Each row holds one of 11 crystals of space group Pm-3n, with its mean nearest-neighbour distance and minimum optical phonon frequency as calculated by PBEsol in the unnamed code.

| crystal | mean nearest-neighbour distance (Å) | min. optical phonon at Γ (cm⁻¹) |
|---|---|---|
| IrMo3 | 2.5430 | 89 |
| OsMo3 | 2.5438 | 92 |
| Ta3Sb | 2.6966 | 89 |
| V3Cu | 2.3933 | 146 |
| Ta3Pt | 2.6433 | 65 |
| Nb3Ir | 2.6319 | 108 |
| Cr3Si | 2.2984 | 218 |
| V3Ir | 2.4344 | 137 |
| Ti3Cu | 2.5361 | 132 |
| MgTa3 | 2.6914 | 28 |
| AlW3 | 2.5499 | 126 |

As a rule, though not without exceptions, the minimum optical phonon frequency is lower where the mean nearest-neighbour distance is larger. Nb3Ir and IrMo3 run against this tendency: Nb3Ir has the larger mean nearest-neighbour distance (2.6319 Å against 2.5430 Å), yet its minimum optical phonon frequency is higher (108 cm⁻¹ against 89 cm⁻¹). The mean nearest-neighbour distance ranges from 2.2984 Å for Cr3Si to 2.6966 Å for Ta3Sb.